## Computed mean nearest-neighbour distance, shear modulus and elastic constant C33 of crystals that contain arsenic

We calculated the mean nearest-neighbour distance, shear modulus and elastic constant C33 of 9 crystals that contain arsenic. The method was PET-MAD-S 1.6, and the program was UPET. The results are in the table. The mean atomic mass in the table followed directly from each formula. These calculations did not show whether every crystal here can be made. Some exist only on paper.

| crystal | mean nearest-neighbour distance (Å) | shear modulus (GPa) | mean atomic mass (u) | C33 (GPa) |
|---|---|---|---|---|
| Al2Ga2SbAs3 (P3m1) | 2.48 | 37.0 | 67.5 | 138.49 |
| Ga2InBi2As (I-4m2) | 2.67 | 23.4 | 124.5 | 64.54 |
| GaAlAs2 (P3m1) | 2.46 | 40.1 | 61.6 | 146.68 |
| Hf2AsP (P6_3/mmc) | 2.61 | 81.3 | 115.7 | 223.80 |
| KAsTe2 (P4/mbm) | 2.99 | 8.4 | 92.3 | 61.06 |
| CsSnAs (P6_3mc) | 3.02 | 14.4 | 108.8 | 44.46 |
| AlInAs2 (P-4m2) | 2.51 | 31.3 | 72.9 | 89.47 |
| K4HgAs2 (R-3m) | 2.99 | 6.7 | 72.4 | 39.92 |
| Al5SbAs3P (R3m) | 2.46 | 37.6 | 51.2 | 135.79 |

We saw a tendency in the table. Where the shear modulus was higher, the elastic constant C33 was mostly higher too. An exception appeared with CsSnAs. Its shear modulus of 14.4 GPa exceeded the 8.4 GPa of KAsTe2. Its elastic constant C33 of 44.46 GPa was nonetheless lower than that of KAsTe2, which was 61.06 GPa. Of all the crystals, Hf2AsP reached the highest elastic constant C33: 223.80 GPa. K4HgAs2 had the lowest elastic constant C33: 39.92 GPa.